For 6 point defects in crystals that contain arsenic, the maximum gap near the Fermi level and maximum atomic spin moment were calculated with PBE using CP2K, and the results are collected below.

| crystal | crystal structure | defect | max. gap near the Fermi level (eV) | max. spin moment of an atom (μB) |
|---|---|---|---|---|
| Al5As4P | R3m | As interstitial, cell of 31 atoms | 0.42 | 0.6 |
| NaMnAs | P4/nmm | Mg-doped, cell of 24 atoms | 0.45 | 4.2 |
| VBi2AsO8 | I-4 | V-on-Bi antisite (site 2 of 2), cell of 24 atoms | 0.88 | 2.1 |
| Al5GaAs6 | P3m1 | Ga vacancy, cell of 47 atoms | 0.91 | 0.5 |
| MnAs2O6 | P-31m | As vacancy, cell of 26 atoms | 0.22 | 3.2 |
| Li2BiAsO6 | R3 | Bi interstitial, cell of 41 atoms | 1.69 | 0.2 |

The maximum atomic spin moment is usually smaller where the maximum gap near the Fermi level is larger. Compared with the As interstitial in Al5As4P, Mg-doped NaMnAs has a larger maximum gap near the Fermi level (0.45 eV versus 0.42 eV) and yet a larger maximum atomic spin moment (4.2 μB versus 0.6 μB). Of all entries, the Bi interstitial in Li2BiAsO6 has the largest maximum gap near the Fermi level, at 1.69 eV, and the As vacancy in MnAs2O6 the smallest maximum gap near the Fermi level, at 0.22 eV.